This report covers 13 crystals with the half-Heusler structure. Their lattice parameter a, Debye temperature, Poisson's ratio and minimum optical phonon frequency were obtained from PET-OMat-S calculations carried out with UPET.

| crystal | a (Å) | elastic Debye temperature (K) | Poisson's ratio | min. optical phonon at Γ (cm⁻¹) |
|---|---|---|---|---|
| VNiSi | 5.4697 | 501.16 | 0.30 | 281 |
| ZrCoAs | 5.8362 | 431.19 | 0.24 | 210 |
| CoPdSi | 5.5048 | 377.63 | 0.35 | 229 |
| TmNiAs | 6.0337 | 331.43 | 0.26 | 172 |
| VCoSn | 5.8037 | 319.93 | 0.35 | 212 |
| TiCoBi | 6.0323 | 311.22 | 0.30 | 201 |
| ZrPtGe | 6.2043 | 294.36 | 0.32 | 167 |
| NbInPt | 6.2851 | 281.12 | 0.33 | 172 |
| PtIrGe | 5.8219 | 278.43 | 0.34 | 154 |
| TaIrSn | 6.2289 | 276.68 | 0.34 | 155 |
| TaInPt | 6.2647 | 250.66 | 0.34 | 146 |
| LiHgAs | 6.3940 | 203.63 | 0.30 | 106 |
| BaSrGe | 7.8924 | 152.28 | 0.31 | 93 |

Sorted from the highest minimum optical phonon frequency to the lowest minimum optical phonon frequency, the list starts with VNiSi at 281 cm⁻¹ and ends with BaSrGe at 93 cm⁻¹. If you compare two crystals from the table, the one with the higher Debye temperature usually also has the higher minimum optical phonon frequency. The tendency does not hold for TmNiAs and TiCoBi. The Debye temperature of TmNiAs is higher, 331.43 K compared with 311.22 K, but its minimum optical phonon frequency, 172 cm⁻¹, is lower than that of TiCoBi, 201 cm⁻¹. Averaged over the 4 crystals that contain cobalt, the minimum optical phonon frequency is 213 cm⁻¹. For the remaining crystals the average is 161 cm⁻¹.